## Survey of c-axis Drude plasma energy, product of resistivity and mean free path, volume per atom and density across crystals of two elements

The following 12 crystals of two elements were calculated with r2SCAN. The program was the unnamed code. The table shows their c-axis Drude plasma energy, product of resistivity and mean free path, volume per atom and density.

| crystal | c-axis Drude plasma energy (eV) | resistivity × mean free path (×10⁻¹⁶ Ω m²) | volume per atom (Å³) | density (g/cm³) |
|---|---|---|---|---|
| Ta3Nb2 (I4/mmm) | 8.00 | 4.37 | 18.055 | 13.4 |
| TaV (P4/nmm) | 6.40 | 4.67 | 15.749 | 12.2 |
| AuPt3 (I4/mmm) | 5.66 | 6.84 | 15.799 | 20.6 |
| ZrP2 (P6/mmm) | 6.31 | 7.11 | 16.383 | 5.2 |
| Cu5Ag (P4/mmm) | 8.65 | 7.36 | 12.457 | 9.5 |
| WP (WC type) | 6.75 | 10.55 | 14.460 | 12.3 |
| AlCu (P3m1) | 6.83 | 10.70 | 13.498 | 5.6 |
| LaC2 (I4/mmm) | 6.56 | 12.74 | 17.129 | 5.3 |
| Al2Mo (P4/mmm) | 3.65 | 15.76 | 18.965 | 4.4 |
| Al3Pt2 (P-3m1) | 4.29 | 17.30 | 15.940 | 9.8 |
| Nb2P3 (P-6m2) | 2.63 | 17.89 | 17.017 | 5.4 |
| BaSi2 (R-3m) | 2.07 | 49.89 | 27.482 | 3.9 |

On the whole, the c-axis Drude plasma energy is lower where the product of resistivity and mean free path is larger. This is a tendency, not a law. AlCu is an exception. Its product of resistivity and mean free path is larger than that of AuPt3 (10.70 ×10⁻¹⁶ Ω m² against 6.84 ×10⁻¹⁶ Ω m²). Yet its c-axis Drude plasma energy, 6.83 eV, is higher than that of AuPt3, 5.66 eV. At the top of the range lies Cu5Ag, with a c-axis Drude plasma energy of 8.65 eV. At the bottom lies BaSi2, with 2.07 eV.